## Formation energy, basal-plane lattice thermal conductivity at 300 K and mean nearest-neighbour distance for crystals of space group R3m that contain arsenic

I calculated the formation energy, basal-plane lattice thermal conductivity at 300 K and mean nearest-neighbour distance of 6 crystals of space group R3m that contain arsenic with PET-OMat-S, using UPET 0.3.1, and put the results in the table below.

<table>
<tr><th>crystal</th><th>formation energy (eV/atom)</th><th>basal-plane lattice thermal conductivity at 300 K (W/(m K))</th><th>mean nearest-neighbour distance (Å)</th></tr>
<tr><td>Al4As3P</td><td>-0.51</td><td>54.26</td><td>2.4426</td></tr>
<tr><td>Al4CdAs4Te</td><td>-0.42</td><td>10.86</td><td>2.5240</td></tr>
<tr><td>Al2In3As5</td><td>-0.31</td><td>17.51</td><td>2.5557</td></tr>
<tr><td>Ga4SbAs2P</td><td>-0.26</td><td>17.03</td><td>2.4777</td></tr>
<tr><td>In7As6P</td><td>-0.23</td><td>17.47</td><td>2.6575</td></tr>
<tr><td>GaBAs2</td><td>0.05</td><td>32.65</td><td>2.1960</td></tr>
</table>

In this set, the formation energy and the basal-plane lattice thermal conductivity at 300 K don't seem to be connected in any obvious way. I get a mean formation energy of -0.41 eV/atom for the 3 crystals that contain aluminium and -0.15 eV/atom for all others. Of all the entries, GaBAs2 comes out with the highest formation energy (0.05 eV/atom), while the lowest formation energy belongs to Al4As3P (-0.51 eV/atom).